# Results for films with (111) faces: minimum direct gap, electron affinity and ionisation energy

This table holds minimum direct gap, electron affinity and ionisation energy of 6 films with (111) faces, each computed with PBEsol using ABINIT.

| crystal | crystal structure | film | minimum direct gap (eV) | electron affinity (eV) | ionisation energy (eV) |
|---|---|---|---|---|---|
| Si(111) | diamond | 9.4 Å, H-capped | 1.77 | 3.8 | 4.779 |
| C(111) | diamond | 12.3 Å, H-capped | 2.77 | 0.8 | 3.525 |
| Li2O(111) | antifluorite | 15.9 Å | 3.07 | 0.9 | 3.970 |
| Li2Se(111) | antifluorite | 3.4 Å | 3.12 | 1.6 | 4.750 |
| Li2Te(111) | antifluorite | 3.7 Å | 3.15 | 1.6 | 4.759 |
| CaCl2(111) | fluorite | 7.6 Å | 5.24 | 2.1 | 7.335 |

The ionisation energy ranges from 3.525 eV for C(111) to 7.335 eV for CaCl2(111). As a rule, though not without exceptions, a crystal with a larger electron affinity also has a higher ionisation energy. Si(111) and CaCl2(111) run against this: Si(111) has the larger electron affinity (3.8 eV against 2.1 eV), yet its ionisation energy is lower, 4.779 eV against 7.335 eV.